Calculated basal-plane product of resistivity and mean free path and bulk modulus for crystals of space group I4mm

Calculated values of the basal-plane product of resistivity and mean free path and bulk modulus are reported for 8 crystals of space group I4mm. All calculations were performed with VASP at the PBEsol level.

```
crystal    basal-plane product of resistivity and mean free path (×10⁻¹⁶ Ω m²)  bulk modulus (GPa)
SrMg2InSn                                                               19.922               41.22
NaIrSi3                                                                 10.381              104.29
AlNiAg                                                                   7.846              141.85
FeCoPd                                                                   7.002              185.29
NiCuRu                                                                   5.237              230.98
Zr2NbCN2                                                                 7.021              274.00
Hf2NbCN2                                                                 6.815              289.89
Ti2NbCN2                                                                 6.282              297.17
```

With 297.17 GPa, the bulk modulus of Ti2NbCN2 is the highest in the set. The lowest bulk modulus, 41.22 GPa, is calculated for SrMg2InSn. Crystals with a higher bulk modulus tend to show a smaller basal-plane product of resistivity and mean free path.

This tendency is not followed by Hf2NbCN2 and NiCuRu. Although the bulk modulus of Hf2NbCN2 is higher (289.89 GPa against 230.98 GPa), its basal-plane product of resistivity and mean free path of 6.815 ×10⁻¹⁶ Ω m² is larger than the 5.237 ×10⁻¹⁶ Ω m² of NiCuRu. A mean bulk modulus of 287.02 GPa is found for the 3 crystals that contain niobium, and of 140.73 GPa for the others. For the series Ti2NbCN2 297.17 GPa, Zr2NbCN2 274.00 GPa, Hf2NbCN2 289.89 GPa, obtained by moving one element down its group, the steps in bulk modulus do not all have the same sign.